Calculations with PBEsol in VASP 6.6.1 provided the distance to the site's neighbours, density of states near the Fermi level and change in volume per atom for the 8 point defects in crystals that contain silicon in the following table.

| crystal | crystal structure | defect | mean distance to neighbours (Å) | DOS within 0.4 eV of the Fermi level (states/eV per atom) | change in volume (%) |
|---|---|---|---|---|---|
| CoIrSi4 | P4/mmm | Au-doped, cell of 24 atoms | 2.54 | 0.28 | 1.7 |
| CsFe2SiAs | I4mm | Ba-doped, cell of 25 atoms | 3.57 | 0.84 | -2.2 |
| LaNiSi | I4_1md | Zn-doped, −1.5% biaxial strain in the (001) plane, cell of 30 atoms | 2.43 | 0.79 | 0.9 |
| TiPt6Si2 | P-6 | As-doped, cell of 27 atoms | 2.68 | 0.28 | 1.0 |
| Ti2SiGe | Pmma | 12.5% Sb | 2.71 | 0.73 | 1.8 |
| Si2GeC | Pmn2_1 | 12.5% P | 2.28 | 0.13 | 4.2 |
| ZrHfSi2 | Pmc2_1 | 25% W | 2.68 | 0.38 | -2.5 |
| WSi2 | I4/mmm | Sn-doped, cell of 27 atoms | 2.70 | 0.14 | 2.5 |

Where the change in volume per atom is larger, the density of states near the Fermi level is in most cases lower. Compared with ZrHfSi2 with 25% W, Zn-doped LaNiSi has the larger change in volume per atom (0.9 % against -2.5 %), but its density of states near the Fermi level, 0.79 states/eV per atom, is higher than the 0.38 states/eV per atom of ZrHfSi2 with 25% W.